**Films with (11-20) faces compared by electron affinity, minimum direct gap and ionisation energy**

For 15 films with (11-20) faces, the table gives electron affinity, minimum direct gap and ionisation energy. The values come from r2SCAN calculations that I run in the unnamed code. Before these calculations, PBEsol serves to relax the crystal structures.

```
crystal          crystal structure              film  electron affinity (eV)  minimum direct gap (eV)  ionisation energy (eV)
LaCoO3(11-20)                 R-3c            10.8 Å                   4.933                     0.31                    5.24
Sn(11-20)                      R-3  12.7 Å, H-capped                   4.195                     0.40                    4.47
In2AsN(11-20)                  R3m             5.8 Å                   4.565                     0.80                    4.99
In2SbAs(11-20)                 R3m             6.7 Å                   4.466                     0.81                    4.92
Al4SbP3(11-20)                 R3m             9.9 Å                   4.605                     0.96                    5.16
In2AsP(11-20)                  R3m             6.3 Å                   4.517                     1.08                    5.25
SiGeSn(11-20)                 P3m1   8.3 Å, H-capped                   3.397                     1.40                    4.69
GaAlAs2(11-20)                 R3m            14.0 Å                   4.302                     1.50                    5.39
Si2Ge3Sn(11-20)               P3m1   6.1 Å, H-capped                   3.139                     1.71                    4.84
Ga4InAs5(11-20)                R3m             4.1 Å                   3.596                     2.03                    5.43
ScZnInO4(11-20)                R3m             8.5 Å                   3.174                     2.39                    5.57
Zn4CdS5(11-20)                 R3m             3.8 Å                   3.260                     3.03                    6.29
Ge3Sn(11-20)                  P3m1   4.2 Å, H-capped                   2.692                     3.14                    5.52
Mg2Zn3S5(11-20)                R3m             7.7 Å                   3.043                     3.41                    6.45
ScZnAlO4(11-20)                R3m             8.0 Å                   2.437                     3.76                    6.10
```

Of all the crystals here, LaCoO3(11-20) comes out with the largest electron affinity (4.933 eV), while ScZnAlO4(11-20) has the smallest (2.437 eV). As a rule, though not a strict one, a crystal with a larger electron affinity has a smaller minimum direct gap. Compare Al4SbP3(11-20) with Sn(11-20). The electron affinity is 4.605 eV for Al4SbP3(11-20) and 4.195 eV for Sn(11-20). The minimum direct gap is 0.96 eV and 0.40 eV. So Al4SbP3(11-20) has the larger electron affinity and yet the larger minimum direct gap. The crystals that contain zinc (4 of them) have a mean electron affinity of 2.978 eV, the others one of 4.037 eV.